### Calculated transverse speed of sound and maximum zone-centre phonon frequency without LO shift of crystals of space group Cmm2

We ran PET-OMat-S calculations in UPET for 13 crystals of space group Cmm2. The table shows the resulting transverse speed of sound and maximum zone-centre phonon frequency without LO shift.

| crystal | transverse speed of sound (km/s) | max. phonon at Γ, no LO shift (cm⁻¹) |
|---|---|---|
| Hf2NbAlO8 | 3.8 | 793.37 |
| Si3Ge2SnC2 | 3.0 | 712.33 |
| ZrHfTaNbO8 | 3.2 | 664.33 |
| NiCu3Se2S2 | 1.7 | 303.75 |
| Cr5W3 | 3.2 | 301.94 |
| Zr2NbVO8 | 3.9 | 760.34 |
| KEuZn5Pd5 | 2.2 | 247.45 |
| Nb3W4Mo | 2.5 | 231.68 |
| TaNbW2 | 2.1 | 202.48 |
| ZrFe3Mo3Si6 | 3.8 | 452.32 |
| Nb5W3 | 2.0 | 209.31 |
| NbVIr2O8 | 3.4 | 770.53 |
| W2SiGeO8 | 3.7 | 826.99 |

Crystals with a higher maximum zone-centre phonon frequency without LO shift mostly have a higher transverse speed of sound as well. NiCu3Se2S2 and Nb3W4Mo break the trend. With 303.75 cm⁻¹, the maximum zone-centre phonon frequency without LO shift of NiCu3Se2S2 is higher than the 231.68 cm⁻¹ of Nb3W4Mo. The transverse speed of sound of NiCu3Se2S2 is lower, though: 1.7 km/s against 2.5 km/s. Crystals that contain oxygen (5 of them) average 763.11 cm⁻¹ in maximum zone-centre phonon frequency without LO shift, the rest 332.66 cm⁻¹.